For 11 crystals of space group Fm-3m, the density and lattice parameter a were computed with RPBE, using GPAW 26.7.0. The results are given in the table. No calculation was needed for the mean atomic mass, since it follows from the formula.

```
crystal	mean atomic mass (u)	density (g/cm³)	a (Å)
LiPt7	172	18.5	7.90
AuW3	187	18.5	6.46
Ta3Fe	150	15.1	6.41
Ru3Mo	100	11.1	6.20
RuMo3	97	10.4	6.29
Fe3Ge	60	8.2	5.80
In3Bi	138	7.5	7.87
Ba2SnPbO6	70	7.3	8.60
AlFe3	49	6.6	5.81
BaSrTi2O6	42	5.3	8.05
Li3Bi	57	4.8	6.81
```

Ba2SnPbO6 has the largest lattice parameter a in the table (8.60 Å), and Fe3Ge the smallest (5.80 Å). The density and the lattice parameter a do not appear to be related in any clear way for these crystals. Of the crystals in the table, 3 contain iron. Their mean lattice parameter a is 6.01 Å, while the others average 7.27 Å.

The volumes here come from RPBE, which usually gives them slightly larger than measured. The densities are therefore slightly too low.